Calculated mean nearest-neighbour distance and density for crystals of two elements

The table below gives the mean nearest-neighbour distance and density of 11 crystals of two elements, calculated with PET-OMat-S in UPET. Do not confuse the mean atomic mass with the calculated values. It is taken from the formula.

```
crystal  structure  mean nearest-neighbour distance (Å)  density (g/cm³)  mean atomic mass (u)
TiFe2     P6_3/mmc                                 2.49             6.96                    53
V5S4          I4/m                                 2.35             4.99                    43
CeSi          Pnma                                 2.75             6.00                    84
Ag3W4         Fmm2                                 2.74            15.02                   151
Nb2W          Fmmm                                 2.80            11.70                   123
Sc5Ge3    P6_3/mcm                                 2.77             4.53                    55
Mn2S3         R-3c                                 2.32             4.46                    41
Fe2Ni         Cmme                                 2.44             8.32                    57
V2N3         P-3m1                                 1.75             5.59                    29
Cu2Sb       P4/nmm                                 2.61             8.37                    83
GeS2        P6_222                                 2.26             2.51                    46
```

The largest mean nearest-neighbour distance in the table belongs to Nb2W, at 2.80 Å, and the smallest to V2N3, at 1.75 Å. You will see that mean atomic mass and mean nearest-neighbour distance tend to rise together: where the mean atomic mass is higher, the mean nearest-neighbour distance is mostly larger as well. Ag3W4 and Sc5Ge3 run against this: Ag3W4 has the higher mean atomic mass (151 u against 55 u), yet its mean nearest-neighbour distance is smaller (2.74 Å against 2.77 Å).